VASP was used to compute the mean nearest-neighbour distance, density of states near the Fermi level and density of 13 crystals that contain tungsten with r2SCAN. The table collects the results. The mean atomic mass is not a calculated result. It follows directly from each formula.

| crystal | structure | mean atomic mass (u) | mean nearest-neighbour distance (Å) | DOS within 0.2 eV of the Fermi level (states/eV per atom) | density (g/cm³) |
|---|---|---|---|---|---|
| Ca2CoWO6 | Fm-3m | 41.89 | 2.0871 | 0.42 | 5.9 |
| NbWMoSi6 | I4mm | 60.13 | 2.6141 | 0.20 | 7.2 |
| Zr4WC5 | R-3m | 60.88 | 2.3001 | 0.21 | 8.1 |
| TaNbW2Si5 | Cm | 86.88 | 2.5655 | 0.35 | 9.7 |
| WB2 | P6/mmm | 68.49 | 1.9640 | 0.44 | 13.0 |
| VW | Cmmm | 117.39 | 2.6342 | 0.88 | 13.3 |
| TaW2MoC4 | Amm2 | 86.58 | 2.2066 | 0.36 | 13.4 |
| NbW2Mo | P4mm | 139.13 | 2.7519 | 0.41 | 14.2 |
| TaWMo2 | P2/m | 139.17 | 2.7506 | 0.38 | 14.2 |
| TaWN2 | P4/mmm | 98.20 | 2.1855 | 0.51 | 15.6 |
| TaWN2 | P-3m1 | 98.20 | 2.1990 | 0.39 | 15.7 |
| NbW3 | Cmmm | 161.11 | 2.7408 | 0.37 | 16.3 |
| TaW5 | Cmmm | 183.36 | 2.7396 | 0.37 | 18.7 |

- Sort the crystals by mean atomic mass, and the mean nearest-neighbour distance mostly climbs along with it.
- The tendency does not hold for TaWN2 (P4/mmm) and NbWMoSi6. With 98.20 u against 60.13 u, TaWN2 (P4/mmm) has the higher mean atomic mass, but with 2.1855 Å against 2.6141 Å, its mean nearest-neighbour distance is smaller.
- At the top for mean nearest-neighbour distance stands NbW2Mo, with 2.7519 Å. At the bottom stands WB2, with 1.9640 Å.

One caution applies. Some of these crystals exist only on paper, and calculations like these do not reveal which ones can be made.